Calculated values of effective hole mass, minimum direct gap, density and effective electron mass are given for 10 crystals that contain caesium. All calculations were carried out in VASP at the LDA level.

| crystal | structure | hole mass (mₑ) | minimum direct gap (eV) | density (g/cm³) | electron mass (mₑ) |
|---|---|---|---|---|---|
| CsNa5S6 | Amm2 | 1.124 | 1.4 | 2.581 | 0.35 |
| CsKO | half-Heusler | 2.010 | 2.5 | 4.356 | 0.35 |
| CsGe3P3 | Pmc2_1 | 1.022 | 1.3 | 4.048 | 0.45 |
| Cs2AgBiF6 | Fm-3m | 0.740 | 3.2 | 6.102 | 0.73 |
| CsPb2Br5 | I4/mcm | 1.159 | 3.1 | 6.325 | 0.44 |
| Cs2LiLuCl6 | R-3m | 1.722 | 5.0 | 4.230 | 1.13 |
| Cs2SnPbI6 | P4/m | 0.098 | 0.6 | 5.097 | 0.12 |
| Cs2InBiF6 | Fm-3m | 0.251 | 1.4 | 5.555 | 0.36 |
| Cs2RbBiF6 | Fm-3m | 1.206 | 4.7 | 5.124 | 0.97 |
| Cs2LiSbI6 | Fm-3m | 0.758 | 2.1 | 4.935 | 0.33 |

The effective electron masses roughly follow the minimum direct gaps, with the larger effective electron masses found mostly among the crystals of larger minimum direct gap. This does not hold for CsKO compared with CsGe3P3. With a larger minimum direct gap, 2.5 eV versus 1.3 eV, CsKO nonetheless has a smaller effective electron mass, 0.35 mₑ versus 0.45 mₑ.